Crystals that contain oxygen and their mean nearest-neighbour distance and density

The table lists 14 crystals that contain oxygen together with their mean nearest-neighbour distance and density, as calculated with PET-OMat-S in UPET. Unlike the other columns, the mean atomic mass comes straight from the formula rather than from the calculations.

| crystal | mean nearest-neighbour distance (Å) | mean atomic mass (u) | density (g/cm³) |
|---|---|---|---|
| K3AuO (Pm-3m) | 2.8797 | 66 | 3.64 |
| La4MnS6O (P6_3mc) | 2.5180 | 68 | 5.05 |
| SrHfCO (R3m) | 2.3666 | 74 | 8.06 |
| CaZr2PbO6 (P4/mmm) | 2.2414 | 53 | 6.06 |
| CdO (P4_2/mnm) | 2.1995 | 64 | 5.97 |
| SrHfO3 (I4/mcm) | 2.1939 | 63 | 7.51 |
| RbV2SbO6 (I-42m) | 2.0862 | 41 | 5.59 |
| CaSc2ZrO6 (P2_1/c) | 2.0684 | 32 | 4.04 |
| GeSn3O8 (C2/m) | 1.9911 | 46 | 6.49 |
| Ti2TaVO8 (Immm) | 1.9817 | 38 | 5.68 |
| Ti3GeO8 (Cmmm) | 1.9402 | 29 | 4.54 |
| TiV3O8 (P2/m) | 1.9262 | 27 | 4.37 |
| Fe2WMoO8 (P2) | 1.9069 | 43 | 6.14 |
| CaSeO4 (I4_1/a) | 1.8084 | 31 | 3.91 |

K3AuO comes out on top for mean nearest-neighbour distance with 2.8797 Å, while CaSeO4 sits at the bottom with 1.8084 Å. As a rough rule here, the higher the mean atomic mass, the larger the mean nearest-neighbour distance.

The trend does not hold for Fe2WMoO8 compared with CaSc2ZrO6. With 43 u against 32 u, Fe2WMoO8 has the higher mean atomic mass, but its mean nearest-neighbour distance of 1.9069 Å is smaller than that of CaSc2ZrO6, which is 2.0684 Å. A further exception is SrHfCO compared with K3AuO. Although the mean atomic mass of SrHfCO is higher (74 u versus 66 u), its mean nearest-neighbour distance is smaller (2.3666 Å versus 2.8797 Å).